Using PBEsol in the unnamed code, we calculate the basal-plane phonon-limited resistivity at 300 K, product of resistivity and mean free path, lattice parameter a and electron mean free path at 300 K for each of 6 crystals of space group P4/nmm. The table shows the values.

| crystal | basal-plane phonon-limited resistivity at 300 K (μΩ cm) | resistivity × mean free path (×10⁻¹⁶ Ω m²) | a (Å) | electron mean free path at 300 K (nm) |
|---|---|---|---|---|
| TiVAs | 32.55 | 18.7 | 3.415 | 6.2 |
| TaNi | 13.10 | 10.2 | 3.129 | 8.2 |
| AuRh | 13.28 | 9.2 | 2.767 | 8.3 |
| TiVN | 13.14 | 11.1 | 3.013 | 8.4 |
| TaPd | 13.26 | 11.5 | 3.278 | 8.5 |
| TaPt | 12.70 | 12.2 | 3.334 | 8.6 |

In most cases, a larger lattice parameter a goes with a larger product of resistivity and mean free path. TaNi and TiVN go against this tendency. The lattice parameter a of TaNi is larger (3.129 Å against 3.013 Å), yet its product of resistivity and mean free path is smaller (10.2 ×10⁻¹⁶ Ω m² against 11.1 ×10⁻¹⁶ Ω m²).